## Computed gap between filled and empty levels and maximum atomic spin moment in point defects in crystals that contain manganese

Here are the gap between filled and empty levels and maximum atomic spin moment I got for 7 point defects in crystals that contain manganese. All values were calculated in VASP with HSE06. I used structures that had been relaxed beforehand with PBE.

| crystal | crystal structure | defect | gap between filled and empty levels (eV) | max. spin moment of an atom (μB) |
|---|---|---|---|---|
| Rb2MnS2 | Ibam | 25% Ba | 0.3 | 4.1 |
| MnO | R-3m | O vacancy, cell of 27 atoms | 2.4 | 4.5 |
| NaMnO2 | P2/c | O interstitial, cell of 33 atoms | 3.6 | 3.7 |
| MgMnF4 | Cmmm | F vacancy (next to 1 Mg and 2 Mn), cell of 23 atoms | 1.6 | 4.7 |
| MnNiO3 | R-3 | 25% Mg | 0.4 | 3.2 |
| Mn2BiSbO6 | R3 | Pt-doped, cell of 30 atoms | 0.3 | 4.4 |
| Li2NbMn3O8 | C2/m | Mg-doped, cell of 28 atoms | 0.2 | 3.7 |

The gap between filled and empty levels ranged from 0.2 eV for Mg-doped Li2NbMn3O8 up to 3.6 eV for the O interstitial in NaMnO2. I could not see any clear link between the maximum atomic spin moment and the gap between filled and empty levels in these results.